The table below gives effective hole mass, electronic permittivity, lattice parameter a and static permittivity for 6 crystals of space group Pmm2 that contain phosphorus, calculated with PBE using VASP.

| crystal | hole mass (mₑ) | electronic relative permittivity | a (Å) | static relative permittivity |
|---|---|---|---|---|
| Al3AsP2 | 0.42 | 8.6 | 3.9455 | 10.8 |
| Al5GaAs5P | 0.35 | 9.9 | 4.0307 | 12.1 |
| Al5GaAsP5 | 0.33 | 8.8 | 3.9203 | 11.0 |
| Al3Ga3AsP5 | 0.27 | 9.7 | 3.9238 | 12.0 |
| Al5GaAs3P3 | 0.26 | 9.3 | 3.9751 | 11.5 |
| Al3InAs2P2 | 0.25 | 9.6 | 4.0384 | 12.1 |

Across the table, a larger lattice parameter a tends to go with a higher static permittivity. Al3AsP2 and Al5GaAsP5 go against this tendency. Al3AsP2 has the larger lattice parameter a of the two (3.9455 Å against 3.9203 Å), yet its static permittivity (10.8) is lower than that of Al5GaAsP5 (11.0).